Here are the calculated elastic constant C11, Debye temperature, elastic constant C33 and formation energy of 12 crystals that contain cadmium. Method: SevenNet-0, run in SevenNet.

| crystal | structure | C11 (GPa) | elastic Debye temperature (K) | C33 (GPa) | formation energy (eV/atom) |
|---|---|---|---|---|---|
| ZnCdGeSnO6 | R3 | 244.7 | 358.5 | 70 | -1.5112 |
| Al3GaCd4As4S4 | R3m | 79.6 | 236.2 | 110 | -0.5729 |
| K2CdH4 | I4/mmm | 33.3 | 275.8 | 40 | -0.1255 |
| HfCd2SnO6 | R3 | 271.3 | 413.6 | 188 | -2.0089 |
| Zn3CdHgS5 | R3m | 92.4 | 242.8 | 112 | -0.6080 |
| AlGa3Cd4As4S4 | R3m | 73.7 | 216.3 | 103 | -0.5121 |
| CaZn6CdS8 | P-42m | 82.0 | 281.1 | 81 | -0.8894 |
| CdPbSe2 | P4/mmm | 81.8 | 199.7 | 103 | -0.4919 |
| MgCdO2 | P-4m2 | 155.8 | 343.2 | 126 | -1.8219 |
| ZnCd4O5 | R-3m | 188.7 | 316.4 | 214 | -1.0825 |
| Mg2Zn3Cd2O7 | R3m | 158.9 | 347.6 | 207 | -1.6437 |
| Ba3Cd3SiGe2 | R32 | 67.0 | 175.6 | 66 | -0.4783 |

- K2CdH4 has the highest formation energy, at -0.1255 eV/atom. HfCd2SnO6 has the lowest formation energy, at -2.0089 eV/atom.
- The elastic constant C11 and the formation energy mostly run against each other: a higher elastic constant C11 usually means a lower formation energy.
- The trend fails for ZnCdGeSnO6 and MgCdO2. ZnCdGeSnO6 has the higher elastic constant C11 of the two, 244.7 GPa against 155.8 GPa. Still, its formation energy is higher, at -1.5112 eV/atom against -1.8219 eV/atom.
- Of the crystals, 5 contain oxygen. Their mean formation energy is -1.6136 eV/atom, against -0.5254 eV/atom for the others.